**Table of mean nearest-neighbour distance and effective hole mass for crystals that contain niobium**

This data set lists the mean nearest-neighbour distance and effective hole mass of 6 crystals that contain niobium. All values were calculated with PBE in VASP 6.6.1.

| crystal | mean nearest-neighbour distance (Å) | hole mass (mₑ) |
|---|---|---|
| RbNbN2 (R-3m) | 2.333 | 0.3 |
| Sr2NbSbO6 (Pmm2) | 2.074 | 0.8 |
| K2TaNbO6 (P-31c) | 2.138 | 1.8 |
| MgNb2O6 (P-42_1m) | 1.935 | 2.3 |
| Y2TaNbO8 (Immm) | 2.033 | 2.4 |
| Li2NbCo3O8 (R-3m) | 1.931 | 2.8 |

Of the crystals listed, Li2NbCo3O8 has the smallest mean nearest-neighbour distance (1.931 Å) and RbNbN2 the largest (2.333 Å). There is a broad tendency for a larger mean nearest-neighbour distance to go with a smaller effective hole mass. One counter-example is K2TaNbO6, whose mean nearest-neighbour distance of 2.138 Å is larger than the 2.074 Å of Sr2NbSbO6. Even so, its effective hole mass is larger, at 1.8 mₑ compared with 0.8 mₑ.